For 10 crystals of space group P6_3/mmc, density and mean nearest-neighbour distance were calculated with SevenNet-l3i5+D3(BJ) in SevenNet 0.13.0. The table sums up what came out. Unlike the other columns, mean atomic mass follows from the chemical formula alone.

```
crystal  mean atomic mass (u)  density (g/cm³)  mean nearest-neighbour distance (Å)
SiO2                       20            1.937                               1.6112
Li2CO3                     12            2.163                               1.6127
AlB2N3                     15            2.210                               1.6070
Na2CO3                     18            2.410                               1.6893
BaH2                       46            4.610                               2.6838
AlCuO2                     31            5.105                               1.8789
Ge                         73            5.219                               2.4616
GaCuO2                     41            6.197                               1.8947
AlAgO2                     42            6.231                               1.9722
InCuO2                     53            6.306                               1.9276
```

The largest mean nearest-neighbour distance in the table belongs to BaH2, at 2.6838 Å, and the smallest to AlB2N3, at 1.6070 Å. In most cases a larger mean nearest-neighbour distance goes along with a higher mean atomic mass.

Compare Li2CO3 with SiO2: Li2CO3 has the larger mean nearest-neighbour distance, 1.6127 Å against 1.6112 Å, and still its mean atomic mass is lower, 12 u against 20 u. The mean nearest-neighbour distance climbs steadily through AlCuO2 1.8789 Å, GaCuO2 1.8947 Å, InCuO2 1.9276 Å, as one element moves down its group.